### The substitution energy and change in volume per atom of gallium-doped crystals

GPAW 26.7.0 was used with r2SCAN to calculate the substitution energy and change in volume per atom of 14 gallium-doped crystals. The table gives the results.

| crystal | crystal structure | defect | substitution energy (eV) | change in volume (%) |
|---|---|---|---|---|
| NbSi3C4 | P3m1 | Ga-doped, cell of 32 atoms | 1.185 | 1.4 |
| WSiC2 | P6_3mc | Ga-doped, cell of 32 atoms | 0.926 | 1.4 |
| SiC | P6_3mc | Ga-doped, cell of 32 atoms | 2.652 | 1.4 |
| Si3Ge | Pmma | Ga-doped, cell of 32 atoms | 0.683 | 0.6 |
| WMoSi4 | P2 | Ga-doped, cell of 36 atoms | 0.031 | 0.5 |
| Si5Ge6Sn | Pm | Ga-doped, cell of 24 atoms | 0.126 | 0.5 |
| Si13Ge3 | Cm | Ga-doped, cell of 32 atoms | 0.553 | 0.5 |
| Si5Ge7 | P3m1 | Ga-doped, cell of 36 atoms | 0.293 | 0.4 |
| Mo3Si | Pm-3n | Ga-doped, cell of 32 atoms | 0.434 | 0.4 |
| SiGe5 | C2/m | Ga-doped, cell of 24 atoms | 0.249 | 0.2 |
| SiGe7 | Amm2 | Ga-doped, cell of 32 atoms | 0.076 | -0.1 |
| CdAs2 | I4_122 | Ga-doped, cell of 24 atoms | 0.539 | -0.7 |
| Si3Sn | P-4m2 | Ga-doped, cell of 32 atoms | -0.014 | -1.4 |
| InCuSe2 | I-42d | Ga-doped, cell of 32 atoms | 0.000 | -1.4 |

The change in volume per atom tends to follow the substitution energy. It is mostly larger where the substitution energy is higher. Ga-doped CdAs2 is an exception. Its substitution energy is higher than that of Ga-doped WMoSi4, 0.539 eV against 0.031 eV. Yet its change in volume per atom is smaller, -0.7 % against 0.5 %. In substitution energy, Ga-doped SiC leads the table with 2.652 eV. Ga-doped Si3Sn comes last with -0.014 eV. 3 crystals in the table contain carbon. Their mean substitution energy is 1.588 eV. The others average 0.270 eV. Each defect is neutral. Its energy assumes that atoms go to or come from the pure elements.